Listed here are 9 crystals of two elements together with their density of states near the Fermi level, volume per atom and Drude plasma energy. The calculations used PBEsol as implemented in the unnamed code. Only the mean atomic mass is not calculated. It is fixed by the formula.

| crystal | DOS within 0.2 eV of the Fermi level (states/eV per atom) | volume per atom (Å³) | mean atomic mass (u) | Drude plasma energy (eV) |
|---|---|---|---|---|
| BaRh2 (cubic Laves) | 1.289 | 19.480 | 114.38 | 3.80 |
| La2C (R-3m) | 0.696 | 26.590 | 96.61 | 3.69 |
| LaAl4 (I4/mmm) | 0.500 | 20.757 | 49.37 | 5.13 |
| InTe (rock salt) | 0.458 | 29.176 | 121.21 | 6.89 |
| AlNi (R-3m) | 0.393 | 12.187 | 42.84 | 6.36 |
| Al2Ge (I4/mcm) | 0.387 | 18.136 | 42.20 | 8.60 |
| PtSi (Pmma) | 0.346 | 14.297 | 111.58 | 6.10 |
| Cu3Ag (Cmmm) | 0.300 | 12.780 | 74.63 | 8.64 |
| Al2Cu (P4/mmm) | 0.293 | 15.825 | 39.17 | 8.00 |

- BaRh2 and Al2Cu mark the two ends of the range in density of states near the Fermi level, with 1.289 states/eV per atom and 0.293 states/eV per atom.
- As a rule, the entries with a higher Drude plasma energy are those with a lower density of states near the Fermi level.
- InTe and PtSi go against this: InTe has the higher Drude plasma energy of the two (6.89 eV against 6.10 eV), yet its density of states near the Fermi level is higher, 0.458 states/eV per atom against 0.346 states/eV per atom.